The rows hold 6 crystals of space group R-3 that contain oxygen. Their lattice parameters a are calculated values, obtained with CHGNet 0.3.0+D3(BJ) in the chgnet package. Mean atomic masses follow from the formulas. They are not results of the calculations.

```
crystal    mean atomic mass (u)  a (Å)
Al2O3                        20  4.826
LiNbO3                       30  5.226
Ga2O3                        37  5.068
La4Ti3O12                    47  5.559
In2O3                        56  5.588
Ba2LaRuO6                    61  6.103
```

Mean atomic mass and lattice parameter a go together, as a rule. A higher mean atomic mass mostly comes with a larger lattice parameter a. One exception is Ga2O3. Its mean atomic mass is higher than that of LiNbO3, 37 u against 30 u. Yet its lattice parameter a is smaller, 5.068 Å against 5.226 Å. The lattice parameter a ranges from 4.826 Å for Al2O3 to 6.103 Å for Ba2LaRuO6. Replacing one element by the next in its group gives Al2O3 4.826 Å, Ga2O3 5.068 Å, In2O3 5.588 Å. The lattice parameter a increases each time.